We calculated the minimum direct gap, mean nearest-neighbour distance and density of 12 crystals that contain titanium with LDA+U. The runs were done in SIESTA. The table below collects the results. The mean atomic mass is not a computed result. It follows directly from the chemical formula.

| crystal | structure | minimum direct gap (eV) | mean nearest-neighbour distance (Å) | density (g/cm³) | mean atomic mass (u) |
|---|---|---|---|---|---|
| SrCaTiSnO6 | Pmmm | 3.363 | 2.108 | 5.29 | 39.03 |
| BaSrTiSnO6 | Pmmm | 3.058 | 2.137 | 6.32 | 48.75 |
| HfTiO4 | I-4m2 | 2.830 | 1.972 | 6.47 | 48.39 |
| Sr3TiO5 | I4/mcm | 2.803 | 2.125 | 5.05 | 43.41 |
| TiO2 | I4_1/amd | 2.785 | 1.937 | 3.89 | 26.62 |
| ZrTi3O8 | C222 | 2.573 | 1.950 | 4.16 | 30.23 |
| BaSr2Ti3O9 | P4/mmm | 2.477 | 2.108 | 5.56 | 40.01 |
| Ba3TiO5 | I4/mcm | 2.433 | 2.206 | 5.99 | 59.98 |
| Ba2TiSnO6 | Amm2 | 2.223 | 2.143 | 6.79 | 53.72 |
| ZrTiPb2O6 | P4mm | 2.199 | 2.051 | 8.22 | 64.95 |
| TiO2 | P4_2/mnm | 2.109 | 1.950 | 4.27 | 26.62 |
| ZrTiPb2O6 | P4/mmm | 1.967 | 2.135 | 8.30 | 64.95 |

A higher mean atomic mass usually goes with a higher density in this set. Compare Ba3TiO5 with HfTiO4. The mean atomic mass is higher for Ba3TiO5 (59.98 u against 48.39 u). The density is lower for Ba3TiO5 (5.99 g/cm³ against 6.47 g/cm³).

Although its atoms are heavier, Ba3TiO5 is less dense than HfTiO4. Its atoms take up more room, at 16.64 Å³ against 12.42 Å³ per atom. Density equals mean atomic mass over volume per atom. The larger volume of Ba3TiO5 fully accounts for its lower density. The density spans from 3.89 g/cm³ for TiO2 (I4_1/amd) to 8.30 g/cm³ for ZrTiPb2O6 (P4/mmm).